Calculations with r2SCAN in VASP provided the surface energy, minimum direct gap, mean nearest-neighbour distance and electron affinity of the 10 films with (110) faces in the table.

| crystal | crystal structure | film | surface energy (J/m²) | minimum direct gap (eV) | mean nearest-neighbour distance (Å) | electron affinity (eV) |
|---|---|---|---|---|---|---|
| Na2Se(110) | antifluorite | 14.5 Å | 0.401 | 2.64 | 2.887 | 2.245 |
| HgCdTe2(110) | Pmc2_1 | 11.9 Å | 0.173 | 1.09 | 2.792 | 4.221 |
| Cs2NaInCl6(110) | Fm-3m | 14.8 Å | 0.237 | 3.50 | 2.757 | 3.670 |
| Ba2S3(110) | I4_1md | 6.2 Å | 0.531 | 2.05 | 2.659 | 2.097 |
| TiCoBi(110) | half-Heusler | 8.4 Å | 1.513 | 0.42 | 2.411 | 3.911 |
| Ga2GeS(110) | I-42d | 7.9 Å | 0.665 | 1.40 | 2.393 | 3.882 |
| ZnS(110) | zinc blende | 3.8 Å | 0.440 | 3.34 | 2.245 | 2.988 |
| Ba2YTaO6(110) | Fm-3m | 8.9 Å | 1.498 | 2.67 | 2.149 | 2.795 |
| Nb2O5(110) | C2/m | 11.0 Å | 0.738 | 2.89 | 1.840 | 4.196 |
| CuPN2(110) | I-42d | 7.7 Å | 1.651 | 1.81 | 1.707 | 4.051 |

A larger mean nearest-neighbour distance is mostly accompanied by a lower surface energy in this table. Although the mean nearest-neighbour distance of TiCoBi(110) (2.411 Å) is larger than that of ZnS(110) (2.245 Å), the surface energy of TiCoBi(110) (1.513 J/m²) is higher than that of ZnS(110) (0.440 J/m²). The mean nearest-neighbour distance ranges from 1.707 Å for CuPN2(110) to 2.887 Å for Na2Se(110). Although the mean nearest-neighbour distance of TiCoBi(110) (2.411 Å) is close to that of Ga2GeS(110) (2.393 Å), their surface energy differs markedly: 1.513 J/m² against 0.665 J/m².